### Comparing Young's modulus, bulk modulus, Poisson's ratio and minimum direct gap across crystals of space group C2/m

In this example we look at 10 crystals of space group C2/m. For each of them the table gives the Young's modulus, bulk modulus, Poisson's ratio and minimum direct gap, all calculated with PBE+D3(BJ) using VASP.

```
crystal   Young's modulus (GPa)  bulk modulus (GPa)  Poisson's ratio  minimum direct gap (eV)
AlCuI4                     27.4                  20           0.2747                      0.7
ZrPtS4                     51.5                  39           0.2779                      0.7
B2PN                      156.8                  96           0.2268                      1.0
AgAsBr4                    20.6                  17           0.2962                      1.1
LiBiI4                     21.4                  15           0.2602                      2.0
ZnCdBr4                    26.8                  21           0.2913                      3.0
MgZnBr4                    28.6                  21           0.2782                      3.4
CaMg2I6                    23.7                  16           0.2559                      3.5
MgCdCl4                    29.1                  22           0.2800                      4.1
Mg2CdCl6                   29.8                  22           0.2770                      4.2
```

Knowing the Poisson's ratio of a crystal in this table does not tell us much about its minimum direct gap, since the two show no clear relation here. Averaged over the 4 crystals that contain magnesium, the minimum direct gap is 3.8 eV. For all the other crystals, the average is 1.4 eV. Two crystals can be alike in one property and quite different in another. ZrPtS4 and MgZnBr4 have nearly the same Poisson's ratio, 0.2779 and 0.2782, but their minimum direct gap differs clearly, at 0.7 eV and 3.4 eV.